### Computed defect formation energy, maximum shift of a host atom and outward shift of the neighbours across a set of point defects in crystals that contain arsenic

For each of 6 point defects in crystals that contain arsenic, the following table gives the defect formation energy, maximum shift of a host atom and outward shift of the neighbours as calculated with PBEsol in VASP 6.6.1.

\begin{tabular}{lrrrrr}
\hline
crystal & crystal structure & defect & defect formation energy (eV) & max. shift of a host atom (Å) & mean outward shift of neighbours (Å) \\
\hline
Ga8As7N & R3 & N-on-As antisite (site 2 of 3), cell of 32 atoms & -0.06 & 0.5 & -0.385 \\
GaBAsP & R3m & B-on-P antisite, cell of 28 atoms & 1.88 & 0.4 & -0.252 \\
CeNiAs & P6\_3/mmc & Ni vacancy, cell of 23 atoms & 0.91 & 0.0 & -0.036 \\
Al4GaSb2As3 & Imm2 & As-on-Al antisite (next to 2 As and 2 Sb), cell of 30 atoms & 1.71 & 0.2 & 0.117 \\
In2SbAs & P3m1 & Sb-on-As antisite, cell of 36 atoms & 0.19 & 0.1 & 0.132 \\
Al3SbAs2 & Imm2 & Sb-on-As antisite, cell of 30 atoms & 0.74 & 0.2 & 0.149 \\
\hline
\end{tabular}

Here the maximum shift of a host atom and the defect formation energy appear to be largely unrelated.

The defects are neutral, and their energies refer to atoms exchanged with the pure elements.